Calculated lattice parameters b of crystals of space group Pm that contain tin

In VASP, with rev-vdW-DF2, the lattice parameters b were calculated for 7 crystals of space group Pm that contain tin, and the table reports the results. The column of mean atomic mass needs no calculation, since it follows from the formula.

```
crystal        mean atomic mass (u)  b (Å)
VSnSe2S2                         65  3.526
Ge3SnTeSeS2                      76  3.961
WSn3Te7S                        122  3.938
Nb3Co3Si2GeSn                    70  3.576
SnPbSeS                         109  4.212
Sn4TeSeS2                        93  4.167
TaSnSeS3                         79  3.596
```

Where the mean atomic mass is higher, the lattice parameter b is usually larger too. Compare WSn3Te7S and Sn4TeSeS2. Although the mean atomic mass of WSn3Te7S is higher (122 u against 93 u), its lattice parameter b (3.938 Å) is smaller than the 4.167 Å of Sn4TeSeS2. The largest lattice parameter b in the table belongs to SnPbSeS (4.212 Å), the smallest to VSnSe2S2 (3.526 Å). Of the entries, 3 contain tellurium, and their mean lattice parameter b is 4.022 Å, compared with 3.728 Å for the remaining crystals.